What you see in the table are the degree of spin polarisation near the Fermi level, maximum atomic spin moment and density of states near the Fermi level of 8 crystals of space group Amm2, calculated with PBE using FLEUR MaX-R8.1. Unlike the other columns, the mean atomic mass is fixed by the formula alone.

\begin{tabular}{lrrrr}
\hline
crystal & degree of spin polarisation (\%) & mean atomic mass (u) & max. spin moment of an atom (μB) & DOS within 0.2 eV of the Fermi level (states/eV per atom) \\
\hline
Co2Pt4Ge3 & 42.5 & 124 & 0.8 & 0.66 \\
FeCoB2 & 30.4 & 34 & 1.0 & 0.63 \\
Zr2VRu3Si3 & 20.8 & 69 & 1.0 & 0.63 \\
Zr2VPd3Si3 & 17.3 & 71 & 1.0 & 0.48 \\
FePdB2 & 15.2 & 46 & 1.5 & 0.39 \\
FeNiB2 & 10.1 & 34 & 1.2 & 0.39 \\
Zr2VIr3Si3 & 9.6 & 99 & 1.3 & 0.55 \\
Mn5FeSn2 & 6.2 & 71 & 1.8 & 0.84 \\
\hline
\end{tabular}

If you sort by degree of spin polarisation near the Fermi level, the maximum atomic spin moment tends to drop as you go along. It is a tendency, not a strict rule. FePdB2 and FeNiB2 go against the trend. FePdB2 has the higher degree of spin polarisation near the Fermi level of the two (15.2 % versus 10.1 %), but its maximum atomic spin moment of 1.5 μB is larger than the 1.2 μB we get for FeNiB2.